Calculated lattice parameter a, bulk modulus and Debye temperature of crystals of the Cu3Au type

The table below gives the lattice parameter a, bulk modulus and Debye temperature for 12 crystals of the Cu3Au type, all of them calculated with EAM in LAMMPS 22 Jul 2025.

| crystal | a (Å) | bulk modulus (GPa) | elastic Debye temperature (K) |
|---|---|---|---|
| Ag3Pb | 4.3309 | 77.51 | 156 |
| MgZr3 | 4.4826 | 106.66 | 290 |
| CoAg3 | 3.9688 | 126.11 | 286 |
| FeCu3 | 3.6269 | 130.03 | 319 |
| AlAu3 | 4.0787 | 135.36 | 173 |
| AlPd3 | 3.9286 | 152.89 | 290 |
| CuAu3 | 3.9411 | 157.33 | 199 |
| Co3Au | 3.6951 | 173.66 | 299 |
| AlNi3 | 3.5332 | 184.55 | 457 |
| AlPt3 | 3.9158 | 245.20 | 258 |
| AgPt3 | 3.9202 | 257.76 | 251 |
| CoPt3 | 3.8212 | 282.89 | 286 |

On the whole, the lattice parameter a falls as the Debye temperature rises: where the Debye temperature is higher, the lattice parameter a is mostly smaller. An exception is MgZr3: its Debye temperature of 290 K is higher than that of AgPt3 (251 K), but its lattice parameter a is larger, 4.4826 Å compared with 3.9202 Å. Along AlNi3 3.5332 Å, AlPd3 3.9286 Å, AlPt3 3.9158 Å, where one element descends its group, the lattice parameter a follows no single direction. Of the crystals in the table, MgZr3 has the largest lattice parameter a, 4.4826 Å, and AlNi3 has the smallest, 3.5332 Å.